The static permittivity, maximum zone-centre phonon frequency without LO shift, band gap and minimum optical phonon frequency given below for 12 crystals of space group R-3m that contain nitrogen come from calculations with PBEsol in the unnamed plane-wave code.

| crystal | static relative permittivity | max. phonon at Γ, no LO shift (cm⁻¹) | band gap (eV) | min. optical phonon at Γ (cm⁻¹) |
|---|---|---|---|---|
| Sc4InN5 | 49.23 | 639.16 | 0.397 | 100.0 |
| Sc3GaN4 | 48.20 | 661.41 | 0.437 | 108.5 |
| Sc3InN4 | 47.30 | 633.96 | 0.598 | 109.4 |
| Sc2GaIn2N5 | 43.02 | 621.41 | 1.623 | 77.9 |
| Al4InN5 | 22.98 | 787.16 | 2.869 | 118.0 |
| Al4GaN5 | 22.34 | 828.82 | 3.188 | 135.1 |
| MgGeN2 | 22.07 | 669.99 | 2.381 | 213.7 |
| Ge5SnN8 | 16.66 | 800.72 | 1.302 | 121.2 |
| MgSiN2 | 15.65 | 763.78 | 4.270 | 281.8 |
| SiGe5N8 | 14.91 | 849.13 | 2.127 | 149.7 |
| Ca2NCl | 13.54 | 431.22 | 2.242 | 130.0 |
| Si5GeN8 | 13.37 | 928.01 | 2.373 | 219.9 |

Across the table, the band gap ranges from 0.397 eV for Sc4InN5 to 4.270 eV for MgSiN2. There is a general tendency for the minimum optical phonon frequency to be higher where the band gap is larger. Al4InN5 and SiGe5N8 go against this tendency: with a band gap of 2.869 eV, Al4InN5 exceeds SiGe5N8 (2.127 eV) in this respect, yet its minimum optical phonon frequency, 118.0 cm⁻¹, is lower than that of SiGe5N8, 149.7 cm⁻¹. The same holds for Al4GaN5 relative to Si5GeN8, where the band gap is larger for Al4GaN5 (3.188 eV versus 2.373 eV) while the minimum optical phonon frequency is lower for Al4GaN5, at 135.1 cm⁻¹ against 219.9 cm⁻¹. The mean band gap is 0.764 eV among the 4 crystals that contain scandium and 2.594 eV among those that do not.